Calculated band gap and density of crystals that contain oxygen

The table below lists the band gap and density of 7 crystals that contain oxygen, all calculated with PBE+U+D3(BJ) in the unnamed code.

```
crystal            band gap (eV)  density (g/cm³)
TiO2 (P4_2/mnm)              2.2            4.187
Mg3Zn2HgO6 (C2)              1.2            5.409
ScInCu2O4 (P-3m1)            1.6            5.430
AlInCu2O4 (P-3m1)            1.5            5.753
HfTiO4 (I4_1md)              2.6            6.912
Hf3TiO8 (Immm)               2.8            8.099
HfO2 (P4_2/mnm)              3.9            9.181
```

At 3.9 eV, the band gap of HfO2 is largest among these crystals, and at 1.2 eV, that of Mg3Zn2HgO6 is smallest. Sorting the crystals by band gap reveals a general tendency for the density to be higher where the band gap is larger.

Comparing TiO2 with AlInCu2O4 shows a departure from the tendency: TiO2 has the larger band gap (2.2 eV versus 1.5 eV) but the lower density (4.187 g/cm³ versus 5.753 g/cm³). The 3 crystals that contain hafnium have a mean band gap of 3.1 eV, while the mean for the remaining crystals is 1.6 eV.